**Computed mean nearest-neighbour distance and effective electron mass for crystals of four elements**

For 7 crystals of four elements, the table gives the mean nearest-neighbour distance and effective electron mass. The calculations used rev-vdW-DF2 as implemented in Quantum ESPRESSO 7.5. Unlike the other columns, the mean atomic mass comes from the formula, not from the calculations.

| crystal | structure | mean nearest-neighbour distance (Å) | mean atomic mass (u) | electron mass (mₑ) |
|---|---|---|---|---|
| Ga2B2PN3 | Pmm2 | 1.71 | 29.3 | 0.576 |
| WMo3Te2Se6 | P3m1 | 2.58 | 100.1 | 0.571 |
| ZrSn2Se3S3 | P3m1 | 2.64 | 73.5 | 0.482 |
| W2Mo2Te7Se | P3m1 | 2.71 | 127.6 | 0.583 |
| GeBi2Sb2S7 | P-3m1 | 2.74 | 79.9 | 0.222 |
| GeBi2Te2Se2 | R3m | 2.93 | 129.1 | 0.145 |
| SrPbSbI | R3m | 3.20 | 135.9 | 0.335 |

The effective electron mass tends to fall as the mean nearest-neighbour distance rises. W2Mo2Te7Se and WMo3Te2Se6 go against this tendency. The mean nearest-neighbour distance of W2Mo2Te7Se is larger (2.71 Å against 2.58 Å), yet its effective electron mass is larger (0.583 mₑ against 0.571 mₑ). W2Mo2Te7Se and GeBi2Sb2S7 are close in mean nearest-neighbour distance (2.71 Å, 2.74 Å) but not in effective electron mass (0.583 mₑ, 0.222 mₑ).